Calculated values, HSE06 in Quantum ESPRESSO 7.5: band gaps for 8 crystals that contain scandium, one row per crystal. Before these runs, the structures were relaxed with r2SCAN. Mean atomic masses follow from the formulas alone.

| crystal | structure | mean atomic mass (u) | band gap (eV) |
|---|---|---|---|
| Sc3AlN4 | R-3m | 27.23 | 1.25 |
| Sc3AlN4 | C2/m | 27.23 | 1.34 |
| ScN | P6_3/mmc | 29.48 | 1.47 |
| Sc2CdS4 | spinel | 47.22 | 1.97 |
| ScAlO3 | cubic perovskite | 23.99 | 2.85 |
| ScAl2B5N8 | Cm | 16.56 | 3.72 |
| Sc2TaNbO8 | Pnc2 | 40.98 | 4.49 |
| K3ScCl6 | Fm-3m | 37.50 | 5.65 |

Sorting by the band gap does not bring the mean atomic mass into any recognisable order. K3ScCl6 has the largest band gap in the table (5.65 eV), and Sc3AlN4 (R-3m) has the smallest band gap (1.25 eV). Mean band gap: 1.95 eV over the 4 crystals that contain nitrogen, 3.74 eV over all others.